Volume per atom and formation energy of crystals that contain zinc

Using SIESTA with BLYP+D3, the volume per atom and formation energy were calculated for 17 crystals that contain zinc. The table shows the results.

| crystal | volume per atom (Å³) | formation energy (eV/atom) |
|---|---|---|
| MgZnSe2 (Pmc2_1) | 24.81 | −1.144 |
| Mg3ZnS4 (Cmmm) | 17.98 | −1.530 |
| Mg3ZnO4 (Cmmm) | 9.62 | −2.744 |
| ZnPbTeSe (Pmm2) | 29.84 | −0.464 |
| ZnCd2Te3 (Cm) | 33.77 | −0.418 |
| Zn6Cd2TeSeS6 (Pm) | 23.01 | −0.848 |
| Mg3ZnSO3 (Amm2) | 11.81 | −2.222 |
| ZnCdCl4 (C2/m) | 23.08 | −1.471 |
| MgZn5S6 (P3m1) | 20.56 | −1.161 |
| CaZn2CdO4 (Amm2) | 15.40 | −2.007 |
| Mg2Zn3Cd2O7 (R3m) | 13.80 | −1.856 |
| ZnSe (wurtzite) | 23.36 | −0.735 |
| ZnCdO2 (Cmmm) | 15.19 | −1.514 |
| Zn5TeC2 (P-62m) | 16.89 | 0.262 |
| Cu2ZnSnSe4 (I-4) | 23.53 | −0.406 |
| MgZnSe2 (Pca2_1) | 24.79 | −1.147 |
| Zn2PBr (R3m) | 24.06 | −0.533 |

Looking at the volume per atom column, the largest value belongs to ZnCd2Te3 (33.77 Å³) and the smallest to Mg3ZnO4 (9.62 Å³). A higher formation energy mostly goes with a larger volume per atom in this table. Zn5TeC2 goes against this tendency. Its formation energy is higher than that of MgZnSe2 (Pca2_1) (0.262 eV/atom against −1.147 eV/atom), yet its volume per atom, 16.89 Å³, is smaller than the 24.79 Å³ of MgZnSe2 (Pca2_1).